This section treats 18 crystals that contain nitrogen. The table gives their elastic constant C11 and longitudinal speed of sound, each computed with PET-MAD-S 1.6 in UPET.

```
crystal,structure,C11 (GPa),longitudinal speed of sound (km/s)
YAl4N5,R-3m,445.9,9.559
Zr4HfN5,R-3m,375.5,6.755
Ta2NbN3,P-6m2,548.4,6.688
HfNbN2,P4/mmm,381.7,5.665
TiSiN2,R-3m,553.9,10.385
GaIn6As5N2,R3m,110.2,4.307
ZrZnN2,P3m1,371.8,7.101
AlBN2,P-4m2,581.1,12.410
Ti6CN5,P-3m1,455.8,9.383
HfTiNbN3,I4mm,430.2,6.614
Ga2PN,P-4m2,236.6,6.602
Hf2Nb2CN3,R-3m,402.4,6.196
YScAl2N4,R3m,390.0,8.981
Hf3Si3N8,R-3m,476.6,7.591
ScV2IN2,P-6m2,233.9,6.266
ZrMoCN,P3m1,424.7,7.855
Hf2MoN3,P-3m1,363.3,5.504
CuAsN2,I-42d,222.3,6.496
```

The table shows a general tendency for the longitudinal speed of sound to rise as the elastic constant C11 rises. Ta2NbN3 and YScAl2N4 depart from the trend. With an elastic constant C11 of 548.4 GPa, Ta2NbN3 exceeds YScAl2N4 (390.0 GPa), yet the longitudinal speed of sound of Ta2NbN3, 6.688 km/s, is lower than that of YScAl2N4, 8.981 km/s. Likewise, HfNbN2 reaches a higher elastic constant C11 than Ga2PN (381.7 GPa versus 236.6 GPa) and still has a lower longitudinal speed of sound, with 5.665 km/s against 6.602 km/s.